### Crystals that contain gallium: calculated densities

For 11 crystals that contain gallium, the table reports densities as obtained from calculations with PBE. These calculations were carried out in VASP. The mean atomic mass is included for reference. It is obtained from the formula rather than computed.

```
crystal,mean atomic mass (u),density (g/cm³)
LaAl2GaSb4 (Cm),93.7,5.0
Al3GaIn2Sb6 (Cm),92.6,4.8
Ga4Sb2AsP (Pm),78.5,5.0
Al5GaSb6 (Pmm2),77.9,4.3
Al2Ga3Sb2As3 (R3m),73.1,4.6
BaGaGeH (P3m1),70.2,5.4
Li6GaIn5 (P3m1),57.1,4.8
GaSi3 (Fm-3m),38.5,4.1
AlGaBP3 (P3m1),33.4,3.1
Al2GaF9 (P4/mmm),24.6,3.2
AlGa3H12 (R-3m),15.5,2.1
```

At 5.4 g/cm³, the density of BaGaGeH is the highest in the set. At 2.1 g/cm³, that of AlGa3H12 is the lowest. Crystals with a higher mean atomic mass tend to have a higher density. One exception concerns Al3GaIn2Sb6 and BaGaGeH. Of the two, Al3GaIn2Sb6 has the higher mean atomic mass, at 92.6 u compared with 70.2 u. Its density of 4.8 g/cm³ is nevertheless lower than the 5.4 g/cm³ found for BaGaGeH. The lower density of Al3GaIn2Sb6 follows from the room its atoms occupy. Its volume per atom is 32.1 Å³, against 21.7 Å³ for BaGaGeH. The heavier atoms of Al3GaIn2Sb6 do not offset this. A mean density of 4.7 g/cm³ is found for the 5 crystals that contain antimony. The other crystals give a mean of 3.8 g/cm³.